Using SevenNet-l3i5 as implemented in SevenNet, we computed the Poisson's ratio and mean nearest-neighbour distance of 6 crystals of space group P-4m2. The table below summarizes these values. Some of these crystals exist only on paper, and calculations of this kind cannot show whether all of them can be made.

```
crystal     Poisson's ratio  mean nearest-neighbour distance (Å)
LiInSe2                0.30                                2.585
MnCoPd3Pt3             0.33                                2.751
CdSnAs2                0.35                                2.678
Th2AsPTe2              0.35                                3.079
Nb5Ga2W                0.34                                2.643
MnCoNi3Pt3             0.32                                2.582
```

Of all the entries, Th2AsPTe2 reaches the largest mean nearest-neighbour distance, 3.079 Å, whereas MnCoNi3Pt3 shows the smallest, 2.582 Å. The Poisson's ratio and the mean nearest-neighbour distance largely move together, so a higher Poisson's ratio mostly comes with a larger mean nearest-neighbour distance. Compare CdSnAs2 with MnCoPd3Pt3. The Poisson's ratio is higher for CdSnAs2 (0.35 against 0.33), but the mean nearest-neighbour distance of CdSnAs2 is smaller (2.678 Å against 2.751 Å).